Computed electron affinity, ionisation energy and band gap of films that contain oxygen

The table below lists 9 films that contain oxygen together with their electron affinity, ionisation energy and band gap, all of which were calculated with PW91 in GPAW 26.7.0. Before these calculations, the crystal structures had been relaxed with a different method, namely PBE.

| crystal | crystal structure | film | electron affinity (eV) | ionisation energy (eV) | band gap (eV) |
|---|---|---|---|---|---|
| LiBO2(110) | I-42d | 6.0 Å | 1.2 | 6.48 | 5.3 |
| Al2O3(0001) | R-3c | 6.6 Å | 2.0 | 6.91 | 4.9 |
| MgBe3O4(010) | Cm | 5.7 Å | 2.0 | 6.07 | 4.0 |
| HfO2(100) | P4_2/nmc | 5.4 Å | 2.4 | 4.96 | 2.6 |
| SiO2(001) | rutile | 5.4 Å | 3.3 | 7.60 | 4.3 |
| ScPO4(110) | I4_1/amd | 4.7 Å | 3.9 | 7.89 | 4.0 |
| Ta2O5(100) | Cmmm | 5.8 Å | 4.1 | 6.17 | 2.0 |
| Zn3SO2(110) | Cmc2_1 | 5.2 Å | 4.4 | 6.35 | 2.0 |
| Li2TaSbO6(11-20) | R-3 | 10.4 Å | 5.0 | 7.12 | 2.1 |

As a tendency, the crystals whose electron affinity is larger show a smaller band gap, even if a few do not fit. Compare SiO2(001) with MgBe3O4(010): SiO2(001) has the larger electron affinity, 3.3 eV against 2.0 eV, while its band gap of 4.3 eV is larger than the 4.0 eV of MgBe3O4(010). Li2TaSbO6(11-20) stands out with an electron affinity of 5.0 eV, the largest in the table, while the electron affinity of LiBO2(110), at 1.2 eV, is the smallest.